Calculated elastic constant C33 and transverse speed of sound of crystals that contain germanium

The table below lists the elastic constant C33 and transverse speed of sound of 11 crystals that contain germanium, all calculated with PET-MAD-S 1.6+D3(BJ) in UPET 0.3.1.

| crystal | structure | C33 (GPa) | transverse speed of sound (km/s) |
|---|---|---|---|
| Si3Ge3N8 | R-3m | 662 | 6.21 |
| SiGe5N8 | R-3m | 580 | 5.42 |
| Si3Ge3N8 | R3 | 510 | 5.28 |
| MgGeO3 | R-3 | 311 | 4.66 |
| MgGeN2 | P3m1 | 319 | 4.38 |
| Zn3Si2GeN6 | P31m | 395 | 4.35 |
| GeSnO4 | P-42_1m | 499 | 4.15 |
| ZnGeN2 | R-3m | 445 | 3.89 |
| ZnGeN2 | R3m | 341 | 3.85 |
| SrLi2HfGe2 | P-62m | 119 | 2.77 |
| CdGeAs2 | I-42d | 80 | 2.30 |

If you sort by transverse speed of sound, you will see the elastic constant C33 climb along with it for most of the crystals, though not for every one. For MgGeO3 and ZnGeN2 (R-3m) the rule breaks down. The transverse speed of sound is 4.66 km/s for MgGeO3 and 3.89 km/s for ZnGeN2 (R-3m), while the elastic constant C33 is 311 GPa for MgGeO3 and 445 GPa for ZnGeN2 (R-3m), so the elastic constant C33 of MgGeO3 is lower. The highest transverse speed of sound belongs to Si3Ge3N8 (R-3m), with 6.21 km/s, and the lowest transverse speed of sound to CdGeAs2, with 2.30 km/s. Averaged over the 4 crystals that contain silicon, the transverse speed of sound is 5.31 km/s, compared with 3.71 km/s for the remaining ones.